### Crystals of three elements: mean nearest-neighbour distance, maximum zone-centre phonon frequency without LO shift and Young's modulus

The following table contains calculated mean nearest-neighbour distance, maximum zone-centre phonon frequency without LO shift and Young's modulus for 10 crystals of three elements. The calculations used PET-MAD-S 1.6 as implemented in UPET.

| crystal | mean nearest-neighbour distance (Å) | max. phonon at Γ, no LO shift (cm⁻¹) | Young's modulus (GPa) |
|---|---|---|---|
| Al4PN3 (Pm) | 1.95 | 733.1 | 225.2 |
| In4B3P7 (R3m) | 2.20 | 755.3 | 104.5 |
| BaBeS4 (P2_1/c) | 2.31 | 455.4 | 56.5 |
| NaGaS2 (I-42d) | 2.40 | 371.4 | 28.9 |
| TiTaSi2 (R-3m) | 2.54 | 400.8 | 144.7 |
| Ca2AuN (R3m) | 2.60 | 397.2 | 81.0 |
| LiAgCl2 (R-3m) | 2.64 | 276.4 | 38.5 |
| Mg5Te3Se2 (R-3m) | 2.86 | 302.0 | 87.5 |
| Hf4CuAg (C2/m) | 2.87 | 170.2 | 132.7 |
| Tl2BrCl (P4/mmm) | 3.38 | 125.8 | 23.0 |

The maximum zone-centre phonon frequency without LO shift is highest for In4B3P7, at 755.3 cm⁻¹, and lowest for Tl2BrCl, at 125.8 cm⁻¹. A larger mean nearest-neighbour distance tends to accompany a lower maximum zone-centre phonon frequency without LO shift, though not in every case. Although In4B3P7 has a larger mean nearest-neighbour distance than Al4PN3 (2.20 Å and 1.95 Å), its maximum zone-centre phonon frequency without LO shift of 755.3 cm⁻¹ is higher than the 733.1 cm⁻¹ of Al4PN3.